# Basal-plane Drude plasma energy and bulk modulus for a set of crystals of space group I4/mmm

With PBE in VASP, the basal-plane Drude plasma energy and bulk modulus were calculated for 12 crystals of space group I4/mmm. The table collects the results.

```
crystal	basal-plane Drude plasma energy (eV)	bulk modulus (GPa)
InSn3	9.16	44.1
TaAs2	8.25	143.3
Zr2HfN3	8.13	255.4
HfTi2N3	7.60	262.2
TaW2	6.74	266.2
Mn2NiPt	4.94	151.1
HfAl3	4.90	106.2
Hf2Zn	4.62	110.4
Al3Mo2	4.39	144.6
ZrH2	3.52	132.6
TiH2	3.01	140.2
MoSi2	2.14	205.3
```

Of all entries, InSn3 has the highest basal-plane Drude plasma energy (9.16 eV) and MoSi2 the lowest (2.14 eV). Sorting the entries by bulk modulus does not put them in any recognisable order of basal-plane Drude plasma energy. TaAs2 and Al3Mo2 have nearly the same bulk modulus (143.3 GPa and 144.6 GPa) but clearly different basal-plane Drude plasma energy: 8.25 eV against 4.39 eV.